**Computed values of elastic constant C12 and Poisson's ratio for crystals of space group I4/mmm**

For 16 crystals of space group I4/mmm, the elastic constant C12 and Poisson's ratio given below were calculated with PET-MAD-S 1.6, using UPET 0.3.1.

| crystal | C12 (GPa) | Poisson's ratio |
|---|---|---|
| Mg4PbS5 | 49.10 | 0.2476 |
| Ti2MoCN2 | 282.37 | 0.3116 |
| Ag3Pt | 94.75 | 0.3643 |
| ZrHf4N5 | 205.14 | 0.2554 |
| Zr2TaC2N | 187.25 | 0.2225 |
| Al | 53.55 | 0.3345 |
| ZrHf3N4 | 77.28 | 0.2588 |
| Ti2Ta3C5 | 208.70 | 0.2287 |
| CuAgSn | 49.23 | 0.4134 |
| Na2MgF4 | 22.73 | 0.2622 |
| Li2GeN2 | 13.77 | 0.3381 |
| Pb5Te4S | 44.90 | 0.2824 |
| TiNb2CN2 | 263.17 | 0.2788 |
| Sc2InN3 | 64.86 | 0.2178 |
| K2Na3Br5 | 15.94 | 0.2562 |
| Rh2IrSn | 164.23 | 0.3166 |

Of the crystals listed, Ti2MoCN2 has the highest elastic constant C12 (282.37 GPa) and Li2GeN2 the lowest (13.77 GPa). No clear relation between the elastic constant C12 and the Poisson's ratio is apparent in the table. Mg4PbS5 and CuAgSn have nearly the same elastic constant C12 (49.10 GPa and 49.23 GPa) but clearly different values of Poisson's ratio (0.2476 and 0.4134).